### Computed c-axis Drude plasma energy, elastic constant C11 and product of resistivity and mean free path for crystals that contain silver

Using the unnamed code, the c-axis Drude plasma energy, elastic constant C11 and product of resistivity and mean free path of 16 crystals that contain silver were calculated with r2SCAN. The results are tabulated below.

| crystal | c-axis Drude plasma energy (eV) | C11 (GPa) | resistivity × mean free path (×10⁻¹⁶ Ω m²) |
|---|---|---|---|
| Ag2F (CdI2 type) | 2.3 | 113.0 | 23.545 |
| AgPt2Ru (P3m1) | 3.8 | 374.5 | 7.756 |
| CuAgRu (P3m1) | 4.6 | 295.4 | 7.274 |
| Cu2AgRu (P3m1) | 5.1 | 277.0 | 7.357 |
| AgPdSnSb (P3m1) | 5.1 | 107.9 | 12.053 |
| NiAgIr2 (P4/mmm) | 5.7 | 363.0 | 5.412 |
| AgRh3 (P4/mmm) | 5.7 | 381.9 | 6.357 |
| CuAg2Sn (I-4m2) | 5.9 | 113.1 | 13.336 |
| Cu2AgIr (P4/mmm) | 6.2 | 325.7 | 7.744 |
| CuAgSn2 (P-3m1) | 6.2 | 112.6 | 10.101 |
| NiCu2Ag (I4/mmm) | 6.4 | 191.4 | 9.401 |
| Cu2AgPt (I-4m2) | 6.7 | 180.2 | 9.441 |
| InAg2Au (P-6m2) | 7.2 | 106.7 | 11.470 |
| Ag2AuSn (P-6m2) | 7.3 | 91.6 | 9.620 |
| Al3Ag (P4/mmm) | 7.8 | 186.4 | 7.669 |
| Ga3Ag2 (P-3m1) | 8.3 | 74.0 | 9.300 |

The highest elastic constant C11 in the table is found for AgRh3 (381.9 GPa), the lowest for Ga3Ag2 (74.0 GPa). Crystals with a higher elastic constant C11 mostly have a smaller product of resistivity and mean free path. One exception is given by CuAg2Sn and Ga3Ag2, with values of elastic constant C11 of 113.1 GPa and 74.0 GPa and values of product of resistivity and mean free path of 13.336 ×10⁻¹⁶ Ω m² and 9.300 ×10⁻¹⁶ Ω m². Here the crystal with the higher elastic constant C11, CuAg2Sn, has the larger product of resistivity and mean free path. A further exception is given by Ag2F and Ag2AuSn: the elastic constant C11 of Ag2F is higher (113.0 GPa against 91.6 GPa), yet its product of resistivity and mean free path is larger (23.545 ×10⁻¹⁶ Ω m² against 9.620 ×10⁻¹⁶ Ω m²). Values of product of resistivity and mean free path of 23.545 ×10⁻¹⁶ Ω m² for Ag2F and 13.336 ×10⁻¹⁶ Ω m² for CuAg2Sn are found, despite nearly equal values of elastic constant C11 of 113.0 GPa and 113.1 GPa.